## Calculated distance to the site's neighbours and substitution energy of point defects in crystals that contain aluminium

Calculated values of the distance to the site's neighbours and substitution energy are reported here for 13 point defects in crystals that contain aluminium. All calculations used PET-MAD-S 1.6 as implemented in UPET.

```
crystal     crystal structure                      defect  mean distance to neighbours (Å)  substitution energy (eV)
Al2AsP                  P-4m2  Se-doped, cell of 32 atoms                            2.526                    −0.472
CaAl2             cubic Laves  In-doped, cell of 24 atoms                            2.920                    −0.114
Al3Ga2                   C2/m  Zn-doped, cell of 40 atoms                            2.833                    −0.105
TiAl                   P4/mmm  Ta-doped, cell of 32 atoms                            2.838                     0.387
Al2Ga               CdI2 type  Ge-doped, cell of 27 atoms                            2.860                     0.420
ScAl2InN4                 R3m  Ge-doped, cell of 32 atoms                            2.103                     0.611
AlCo2Si2                P-3m1  Ge-doped, cell of 45 atoms                            2.579                     0.758
AlGaIn2Sb4               Pmm2  Pb-doped, cell of 32 atoms                            2.923                     0.839
AlRu                CsCl type  In-doped, cell of 32 atoms                            2.752                     1.028
Al3GaAsP3                Pmm2  Cd-doped, cell of 32 atoms                            2.517                     1.191
ScAl                CsCl type  Ta-doped, cell of 32 atoms                            2.838                     1.257
Ti4TaAl2C3                R3m  Cl-doped, cell of 40 atoms                            2.296                     1.526
Al2Ru                  I4/mmm  Cd-doped, cell of 48 atoms                            2.844                     1.735
```

Among the crystals listed, Pb-doped AlGaIn2Sb4 has the largest distance to the site's neighbours (2.923 Å) and Ge-doped ScAl2InN4 the smallest (2.103 Å). The substitution energy and the distance to the site's neighbours of these crystals do not appear to be related in any systematic way. Defect energies are stated for neutral defects, with atoms exchanged with the pure elements.